Calculated gap between filled and empty levels and maximum atomic spin moment of point defects in crystals that contain germanium

We calculate the gap between filled and empty levels and maximum atomic spin moment of 14 point defects in crystals that contain germanium. We use r2SCAN+rVV10 and run the calculations in VASP. The table below shows the results. The geometries are those relaxed with PBE, not with the method used for the values.

| crystal | crystal structure | defect | gap between filled and empty levels (eV) | max. spin moment of an atom (μB) |
|---|---|---|---|---|
| Hf2GeSnO8 | Cmm2 | Hf vacancy (site 2 of 2), cell of 23 atoms | 0.000 | 0.652 |
| Y2SiGeO7 | Cm | Cl-doped, cell of 33 atoms | 1.280 | 0.301 |
| Si5GeN8 | Pm | Bi-doped, cell of 42 atoms | 0.545 | 0.197 |
| SiGeO4 | Pnc2 | Ga-doped, cell of 24 atoms | 0.000 | 0.149 |
| HfSiGe2O8 | P2 | Ge vacancy (site 1 of 2), cell of 23 atoms | 0.020 | 0.615 |
| Ge3N4 | P31c | N interstitial, cell of 29 atoms | 1.165 | 0.358 |
| ZnGeN2 | P3m1 | C-doped, cell of 36 atoms | 0.000 | 0.215 |
| Hf3Ge3N8 | R3 | C-doped, cell of 28 atoms | 1.401 | 0.436 |
| Si3GeC4 | P-43m | Li-doped, cell of 32 atoms | 0.506 | 0.310 |
| SiGe5N8 | I-4 | 10% Ga | 0.000 | 0.078 |
| Si2GeN4 | Cc | Bi-doped, cell of 28 atoms | 0.315 | 0.194 |
| Si3GeO8 | P2/m | 6.25% N | 1.416 | 0.599 |
| Hf3GeO8 | P-43m | Hf vacancy, cell of 23 atoms | 0.000 | 0.593 |
| GeO2 | P4_2/mnm | P-doped, cell of 24 atoms | 0.412 | 0.433 |

The maximum atomic spin moment of the Hf vacancy in Hf2GeSnO8 is 0.652 μB. This is the largest value here. The smallest value belongs to SiGe5N8 with 10% Ga, at 0.078 μB. In this table the gap between filled and empty levels and the maximum atomic spin moment show no clear relation. The mean maximum atomic spin moment is 0.574 μB for the 4 crystals that contain hafnium and 0.283 μB for all others.